Here we collect elastic constant C13 and lattice parameter c of 6 crystals of space group P312 that contain oxygen, each value calculated with r2SCAN using VASP.

```
crystal   C13 (GPa)  c (Å)
GaWBiO6         102  4.957
GaBiSO6         100  4.919
GaBiSeO6        100  4.978
GaBiTeO6         99  5.006
TaPbAsO6         67  5.323
NbPbAsO6         66  5.292
```

We see a general tendency for a higher elastic constant C13 to go with a smaller lattice parameter c. GaWBiO6 and GaBiSO6 do not fit the tendency. With the higher elastic constant C13 (102 GPa against 100 GPa), GaWBiO6 still has the larger lattice parameter c (4.957 Å against 4.919 Å). For the elastic constant C13, GaWBiO6 leads the table with 102 GPa, and NbPbAsO6 comes last with 66 GPa.